Calculated density, lattice parameter c and effective hole mass for a set of crystals of space group I-42m

The table below lists the density, lattice parameter c and effective hole mass of 6 crystals of space group I-42m, calculated with rSCAN in GPAW 26.7.0. Unlike the other columns, the mean atomic mass comes from the formula alone, not from the calculations.

| crystal | density (g/cm³) | c (Å) | mean atomic mass (u) | hole mass (mₑ) |
|---|---|---|---|---|
| Al4AsP3 | 2.72 | 11.04 | 34.47 | 0.337 |
| ZnAl2SiAs4 | 4.18 | 11.13 | 55.89 | 0.256 |
| ZnGa2SiAs4 | 4.98 | 11.14 | 66.57 | 0.183 |
| SrZrAl2O6 | 5.38 | 7.49 | 32.88 | 1.018 |
| BaZrAl2O6 | 5.83 | 7.60 | 37.85 | 1.027 |
| ZrAl2PbO6 | 7.20 | 7.56 | 44.84 | 0.764 |

The largest lattice parameter c in the table, 11.14 Å, is found for ZnGa2SiAs4. At the other end, SrZrAl2O6 has the smallest lattice parameter c, 7.49 Å. In this set, a larger effective hole mass generally comes with a smaller lattice parameter c, although the relation is not strict. Compare BaZrAl2O6 and SrZrAl2O6. The effective hole mass of BaZrAl2O6 (1.027 mₑ) is larger than that of SrZrAl2O6 (1.018 mₑ), but the lattice parameter c of BaZrAl2O6 (7.60 Å) is larger than that of SrZrAl2O6 (7.49 Å).